Listed here are the densities of states near the Fermi level of 8 crystals that contain aluminium, as obtained from revPBE calculations run in SIESTA 5.4.2. The crystal structures had been relaxed with PBE before these calculations. Unlike the other columns, the mean atomic mass is taken from the formula, not from the calculations.

\begin{tabular}{lrrr}
\hline
crystal & structure & DOS within 0.2 eV of the Fermi level (states/eV per atom) & mean atomic mass (u) \\
\hline
AlCo2Cu & P4/mmm & 1.3 & 52 \\
Al5Co2Ru3 & P2/m & 0.7 & 56 \\
Al3CuRh & P-3m1 & 0.3 & 49 \\
LuAl2 & cubic Laves & 0.6 & 76 \\
Al3CuPt & P-3m1 & 0.2 & 68 \\
TiNbAl4 & Amm2 & 0.6 & 41 \\
Mn2AlSb & P2\_1 & 0.6 & 65 \\
HfCr2AlN4 & P2/m & 0.2 & 46 \\
\hline
\end{tabular}

Knowing the mean atomic mass of a crystal in this table tells little about its density of states near the Fermi level.